A table of crystals of space group P-4m2 with their formation energy, net spin moment per atom and density

Here are 10 crystals of space group P-4m2 together with their formation energy, net spin moment per atom and density. These values are calculated, not measured: the method is PBE, and the program is the unnamed code. The mean atomic mass listed here follows from the formula and does not depend on the calculations.

| crystal | formation energy (eV/atom) | net moment per atom (μB) | mean atomic mass (u) | density (g/cm³) |
|---|---|---|---|---|
| LaPr3Mg8 | -0.115 | 0.64 | 63.01 | 3.75 |
| V3Ga2Co3N2 | -0.411 | 0.04 | 49.71 | 7.31 |
| Sc2Fe3Ru3C2 | -0.227 | 0.23 | 58.47 | 7.78 |
| MnFe3CoNi3 | 0.036 | 1.74 | 57.19 | 8.28 |
| Hf3VO8 | -3.033 | 0.08 | 59.53 | 9.03 |
| FeNi3PtRu3 | 0.060 | 0.35 | 91.28 | 11.92 |
| Co3Rh3WMo | -0.090 | 0.16 | 95.66 | 12.15 |
| TaCo3Rh3W | -0.278 | 0.07 | 106.29 | 13.31 |
| MnCoPd3Pt3 | -0.146 | 0.97 | 127.30 | 14.25 |
| FeNi3PtIr3 | -0.010 | 0.42 | 125.46 | 16.01 |

In most rows, the net spin moment per atom is larger when the formation energy is higher. This is a tendency rather than a strict rule. An exception appears with FeNi3PtRu3 and MnCoPd3Pt3. Although FeNi3PtRu3 has the higher formation energy (0.060 eV/atom against -0.146 eV/atom), its net spin moment per atom of 0.35 μB is smaller than the 0.97 μB of MnCoPd3Pt3. If we pick out the 3 crystals that contain nickel, their mean net spin moment per atom is 0.84 μB, compared with 0.31 μB for the remaining ones. Reading down the net spin moment per atom column, MnFe3CoNi3 has the largest value at 1.74 μB, and V3Ga2Co3N2 has the smallest at 0.04 μB.